## Results for films with (110) faces: density of states near the Fermi level and work function

Using revPBE in VASP 6.6.1, we computed the density of states near the Fermi level and work function of 10 films with (110) faces. The table summarizes these results. All structures had been relaxed with PBEsol before these calculations.

```json
[
  {"crystal": "WMoN(110)", "crystal structure": "Imma", "film": "7.4 Å", "DOS within 0.2 eV of the Fermi level (states/eV per atom)": 0.6, "work function (eV)": 4.15},
  {"crystal": "Fe2PdPt(110)", "crystal structure": "Pmmm", "film": "4.3 Å", "DOS within 0.2 eV of the Fermi level (states/eV per atom)": 0.9, "work function (eV)": 4.67},
  {"crystal": "MoB4(110)", "crystal structure": "Immm", "film": "12.6 Å", "DOS within 0.2 eV of the Fermi level (states/eV per atom)": 0.2, "work function (eV)": 4.94},
  {"crystal": "CoCuPt2(110)", "crystal structure": "Pmmm", "film": "8.6 Å", "DOS within 0.2 eV of the Fermi level (states/eV per atom)": 1.0, "work function (eV)": 4.99},
  {"crystal": "TiNbSi4(110)", "crystal structure": "F222", "film": "8.3 Å", "DOS within 0.2 eV of the Fermi level (states/eV per atom)": 0.5, "work function (eV)": 4.02},
  {"crystal": "PtRh(110)", "crystal structure": "P4/mmm", "film": "3.8 Å", "DOS within 0.2 eV of the Fermi level (states/eV per atom)": 1.8, "work function (eV)": 5.41},
  {"crystal": "Cd2SeS(110)", "crystal structure": "P4/mmm", "film": "8.3 Å", "DOS within 0.2 eV of the Fermi level (states/eV per atom)": 0.1, "work function (eV)": 4.90},
  {"crystal": "CoSi2(110)", "crystal structure": "fluorite", "film": "9.4 Å", "DOS within 0.2 eV of the Fermi level (states/eV per atom)": 0.6, "work function (eV)": 4.78},
  {"crystal": "Ti2HgSn(110)", "crystal structure": "Pmmm", "film": "4.8 Å", "DOS within 0.2 eV of the Fermi level (states/eV per atom)": 1.2, "work function (eV)": 4.11},
  {"crystal": "ZrHfN2(110)", "crystal structure": "P4/mmm", "film": "11.3 Å", "DOS within 0.2 eV of the Fermi level (states/eV per atom)": 0.3, "work function (eV)": 2.05}
]
```

No systematic dependence of the work function on the density of states near the Fermi level appears in these data. The mean work function is 5.02 eV over the 3 crystals that contain platinum. It is 4.14 eV over the remaining crystals.